For this part of the work we calculated the maximum shift of a host atom, defect formation energy and outward shift of the neighbours of 14 point defects in crystals that contain tungsten, using PET-OMat-S+D3(BJ) as implemented in UPET 0.3.1, and the results are collected in the table below.

| crystal | crystal structure | defect | max. shift of a host atom (Å) | defect formation energy (eV) | mean outward shift of neighbours (Å) |
|---|---|---|---|---|---|
| W2Mo2SeS7 | Pm | Se-on-S antisite (site 6 of 7), cell of 24 atoms | 0.03 | 0.55 | 0.0 |
| W2Se3S | P3m1 | Se vacancy (site 2 of 3), cell of 23 atoms | 0.04 | 3.26 | 0.0 |
| W4SeS7 | Pm | S vacancy (site 1 of 7), cell of 23 atoms | 0.04 | 3.61 | 0.0 |
| W3MoS8 | Imm2 | S vacancy (site 1 of 4), cell of 23 atoms | 0.04 | 3.56 | 0.0 |
| W3MoSeS7 | P3m1 | Se vacancy, cell of 47 atoms | 0.04 | 2.85 | 0.0 |
| W3MoSe4S4 | Pm | Se vacancy (site 1 of 4), cell of 23 atoms | 0.05 | 3.08 | 0.0 |
| W4TeSe7 | P3m1 | W vacancy (site 2 of 4), cell of 35 atoms | 0.06 | 4.27 | −0.1 |
| WMo3Se8 | P-6m2 | Se vacancy (site 3 of 4), cell of 35 atoms | 0.08 | 3.26 | 0.0 |
| W5Se4S6 | Cm | S vacancy (site 5 of 6), cell of 29 atoms | 0.10 | 3.71 | 0.0 |
| W2SeS3 | P3m1 | S-on-W antisite (next to 6 S), cell of 24 atoms | 0.12 | 5.92 | 0.1 |
| WMoSe4 | P-6m2 | Se-on-W antisite, cell of 24 atoms | 0.17 | 4.22 | 0.1 |
| W2Mo2Se3S5 | P3m1 | W vacancy (next to 6 S), cell of 35 atoms | 0.17 | 5.73 | 0.0 |
| W4TeS7 | P3m1 | W vacancy (site 3 of 4), cell of 35 atoms | 0.21 | 5.88 | 0.0 |
| WSeS | C2/m | W vacancy (site 1 of 2), cell of 23 atoms | 0.36 | 5.27 | 0.0 |

- Among these crystals, the W vacancy in WSeS has the largest maximum shift of a host atom, at 0.36 Å, while the Se-on-S antisite in W2Mo2SeS7 has the smallest, at 0.03 Å.
- Looking across the table, the maximum shift of a host atom and the defect formation energy mostly move together, so that a larger maximum shift of a host atom usually comes with a higher defect formation energy.
- This tendency does not hold everywhere. The W vacancy in WSeS has a larger maximum shift of a host atom than the S-on-W antisite in W2SeS3 (0.36 Å against 0.12 Å), yet its defect formation energy of 5.27 eV is lower than the 5.92 eV of the S-on-W antisite in W2SeS3.